## Computed density, maximum zone-centre phonon frequency without LO shift, electronic permittivity and volume per atom of selected crystals that contain germanium

Calculated values of density, maximum zone-centre phonon frequency without LO shift, electronic permittivity and volume per atom are given below for 11 crystals that contain germanium. All were obtained with PBE in the unnamed code.

```
crystal             density (g/cm³)  max. phonon at Γ, no LO shift (cm⁻¹)  electronic relative permittivity  volume per atom (Å³)
MgGeP2 (Pna2_1)                2.91                                 372.7                             9.399                  22.7
GeC (zinc blende)              5.75                                 646.3                             8.120                  12.2
Hf5GeN8 (Pm)                   8.19                                 852.0                             6.579                  15.6
Li2CdGeSe4 (I-42m)             4.24                                 340.6                             6.328                  25.2
Si2GeN4 (R3m)                  4.86                                 910.1                             5.827                   9.0
HfTiGe2O8 (Immm)               6.40                                 787.7                             5.387                  10.8
SiGe5N8 (Pm)                   4.83                                 912.6                             5.055                  12.4
Si3Ge2SnN8 (Pm)                4.47                                1011.1                             4.987                  12.2
Si5GeN8 (Pm)                   3.52                                1016.6                             4.416                  11.0
Na4GeCS6 (Cm)                  2.09                                 930.8                             3.996                  24.4
K4GeCS6 (P-62m)                2.04                                 859.4                             3.377                  29.3
```

Of the crystals listed, MgGeP2 has the highest electronic permittivity, at 9.399, and K4GeCS6 the lowest, at 3.377. The maximum zone-centre phonon frequency without LO shift and the electronic permittivity tend to move in opposite directions, a higher maximum zone-centre phonon frequency without LO shift usually being accompanied by a lower electronic permittivity. An exception is seen for Si3Ge2SnN8 and K4GeCS6: Si3Ge2SnN8 has the higher maximum zone-centre phonon frequency without LO shift of the two (1011.1 cm⁻¹ against 859.4 cm⁻¹), yet its electronic permittivity is higher (4.987 against 3.377).